### Crystals of space group Cmme: calculated density and volume per atom

This table collects r2SCAN results for the density and volume per atom of 6 crystals of space group Cmme. I performed the calculations with the unnamed plane-wave code.

```
crystal	density (g/cm³)	volume per atom (Å³)
LiSbSe2	5.1	23.2
LiMg	1.3	20.7
NbRe	14.3	16.2
Al2CuIr	9.7	13.3
VMoSi4	5.5	13.0
Na4TiP2O9	2.8	12.9
```

In these data, knowing the volume per atom of a crystal says little about its density. Density is the mean atomic mass divided by the volume per atom. With the mass in u and the volume in Å³, multiplying by 1.6605 gives the density in g/cm³. NbRe shows the highest density in the table, 14.3 g/cm³, while LiMg shows the lowest, 1.3 g/cm³.